# Maximum atomic spin moment and density of states near the Fermi level for a set of crystals of space group R3c

Calculations with PBEsol in GPAW provided the maximum atomic spin moment and density of states near the Fermi level of 6 crystals of space group R3c, which are summarized in the table below. Unlike the other columns, the mean atomic mass is taken from the formula and not from the calculations.

```
crystal	max. spin moment of an atom (μB)	mean atomic mass (u)	DOS within 0.2 eV of the Fermi level (states/eV per atom)
MnBiO3	3.6	62.4	0.139
NiSbO3	1.4	45.7	0.431
CrSnO3	2.3	43.7	0.471
CrNiO3	2.2	31.7	0.666
TiFeO3	3.5	30.3	0.408
TiAlO3	0.8	24.6	0.496
```

At the upper end of the density of states near the Fermi level column stands CrNiO3 with 0.666 states/eV per atom. At the lower end stands MnBiO3 with 0.139 states/eV per atom. There is a general tendency for the maximum atomic spin moment to be smaller in crystals whose density of states near the Fermi level is higher. Against this trend, CrSnO3 has a higher density of states near the Fermi level than NiSbO3 (0.471 states/eV per atom versus 0.431 states/eV per atom), and still the maximum atomic spin moment of CrSnO3 is larger: 2.3 μB against 1.4 μB.